# Crystals that contain yttrium: computed density and volume per atom

For 8 crystals that contain yttrium, the density and volume per atom were calculated with optB86b-vdW using VASP. The values are given below. Unlike the other columns, the mean atomic mass is taken from the formula rather than from the calculations.

| crystal | structure | density (g/cm³) | volume per atom (Å³) | mean atomic mass (u) |
|---|---|---|---|---|
| Y2Te2Se | P-6m2 | 4.823 | 35.25 | 102.4 |
| Y2Te2S | P-6m2 | 4.622 | 33.42 | 93.0 |
| Y3Mg2Zn | P-3m1 | 4.197 | 25.10 | 63.5 |
| YP | rock salt | 4.438 | 22.43 | 59.9 |
| YRh | CsCl type | 8.091 | 19.68 | 95.9 |
| YZrPt4 | F-43m | 14.750 | 18.02 | 160.1 |
| YOs2ReSi2 | Cmmm | 12.005 | 16.41 | 118.6 |
| Y2Sc5InN8 | C222 | 5.284 | 12.36 | 39.3 |

Mean atomic mass and density follow each other loosely: the crystals with a higher mean atomic mass are mostly those with a higher density. An exception is found for Y2Te2S and Y2Sc5InN8: Y2Te2S has the higher mean atomic mass of the two (93.0 u against 39.3 u), yet its density is lower (4.622 g/cm³ against 5.284 g/cm³). For Y2Te2S, the mean atomic mass is higher than for Y2Sc5InN8, yet the density is lower. This follows from the volumes per atom, 33.42 Å³ for Y2Te2S against 12.36 Å³ for Y2Sc5InN8: density is mean atomic mass divided by volume per atom, and the volume ratio exceeds the mass ratio.